**Data for point defects in crystals that contain manganese: maximum shift of a host atom and outward shift of the neighbours**

Below are 7 point defects in crystals that contain manganese with their maximum shift of a host atom and outward shift of the neighbours. All values are calculated, with PET-OMat-S+D3(BJ) in UPET.

```
crystal      crystal structure                                      defect  max. shift of a host atom (Å)  mean outward shift of neighbours (Å)
MnBi2Te4                     –  Bi-on-Mn antisite, sheet, cell of 28 atoms                            0.3                                  0.19
NaMnO2                    P2/c                Mn vacancy, cell of 31 atoms                            0.5                                  0.19
CsKMnH6                  F-43m                Cs vacancy, cell of 35 atoms                            0.1                                  0.08
MnCdS2                     R3m                Mn vacancy, cell of 27 atoms                            0.2                                  0.07
MnIn2O4                 spinel         In-on-Mn antisite, cell of 28 atoms                            0.0                                  0.01
MnZnTe2                  P-4m2                Mn vacancy, cell of 31 atoms                            0.2                                 -0.22
MnBi2Te2Se2               R-3m         Mn-on-Te antisite, cell of 28 atoms                            0.4                                 -0.39
```

Knowing the maximum shift of a host atom of a crystal in this table tells little about its outward shift of the neighbours.